### Calculated defect formation energy and outward shift of the neighbours for point defects in crystals that contain indium

Below are 8 point defects in crystals that contain indium. For each, the defect formation energy and outward shift of the neighbours were calculated with PET-OMAD-S, using UPET.

```
crystal   crystal structure                                                             defect  defect formation energy (eV)  mean outward shift of neighbours (Å)
Li2In2Ag                R3m  Li-on-In antisite (next to 4 Ag, 3 In and 7 Li), cell of 35 atoms                          -0.3                                -0.069
In2PN                  P3m1           P-on-In antisite (next to 3 N and 1 P), cell of 36 atoms                           1.1                                -0.489
Li2InAg               F-43m               Li vacancy (next to 4 In and 4 Li), cell of 31 atoms                           0.9                                -0.111
In4P3N                P-43m                                        N vacancy, cell of 31 atoms                           1.0                                 0.058
GaInSb2                 R3m                  Sb-on-Ga antisite (site 1 of 2), cell of 32 atoms                           1.0                                 0.200
TaInSe2               P-6m2                                Ta-on-Se antisite, cell of 36 atoms                           4.3                                 0.005
InAgAu3                P3m1         Au vacancy (next to 3 Ag, 6 Au and 2 In), cell of 29 atoms                           0.4                                -0.139
AgInTe2                 R3m               Te vacancy (next to 3 Ag and 1 In), cell of 27 atoms                           1.1                                -0.070
```

At the top of the range lies the Ta-on-Se antisite in TaInSe2, with a defect formation energy of 4.3 eV. At the bottom lies the Li-on-In antisite in Li2In2Ag, with -0.3 eV. No clear connection between the outward shift of the neighbours and the defect formation energy can be seen here. Consider the 4 crystals that contain silver. Their mean defect formation energy is 0.5 eV. The remaining crystals average 1.9 eV.

Each defect is neutral. Its energy is stated for atoms exchanged with the pure elements.